The table lists distance to the site's neighbours and change in volume per atom for 15 point defects in crystals that contain silicon, all calculated with SevenNet-0+D3(BJ) in SevenNet.

| crystal | crystal structure | defect | mean distance to neighbours (Å) | change in volume (%) |
|---|---|---|---|---|
| Mg2Si2AsP3 | C2 | Sb-doped, cell of 32 atoms | 2.652 | 2.0 |
| MoSi2 | P6_222 | Re-doped, cell of 27 atoms | 2.583 | -0.2 |
| ZnSiAs2 | I-42d | 25% Ga | 2.434 | 1.2 |
| Hf2SiGeO8 | I-4 | In-doped, cell of 24 atoms | 2.288 | 2.1 |
| MgSiO3 | C2/m | Cl-doped, cell of 30 atoms | 2.279 | 5.8 |
| Si3Ge3N8 | Pm | S-doped, cell of 28 atoms | 2.147 | 4.0 |
| TiSiC2 | P6_3mc | Hf-doped, cell of 32 atoms | 2.119 | 1.2 |
| SiGe3O8 | Cmmm | In-doped, cell of 24 atoms | 2.102 | 6.0 |
| SiC | I-4m2 | Sb-doped, +0.5% biaxial strain in the (001) plane, cell of 32 atoms | 2.083 | 2.2 |
| Si5SnC6 | R3 | 5% Sb | 2.071 | 2.2 |
| TiSi6C7 | R3m | 4.76% B | 2.066 | 0.8 |
| Y2Si2O7 | P2_1/m | Fe-doped, cell of 44 atoms | 1.859 | 1.1 |
| Al2SiO5 | Pnma | F-doped, cell of 32 atoms | 1.767 | 1.0 |
| Si2GeO6 | C2 | 25% Al | 1.753 | 4.1 |
| SiO2 | Fddd | B-doped, cell of 36 atoms | 1.459 | -3.5 |

Sb-doped Mg2Si2AsP3 has the largest distance to the site's neighbours, at 2.652 Å. B-doped SiO2 has the smallest, at 1.459 Å. Sorting by distance to the site's neighbours does not put the change in volume per atom in any recognisable order. Averaged over the 7 crystals that contain oxygen, the distance to the site's neighbours is 1.930 Å. The remaining crystals average 2.269 Å.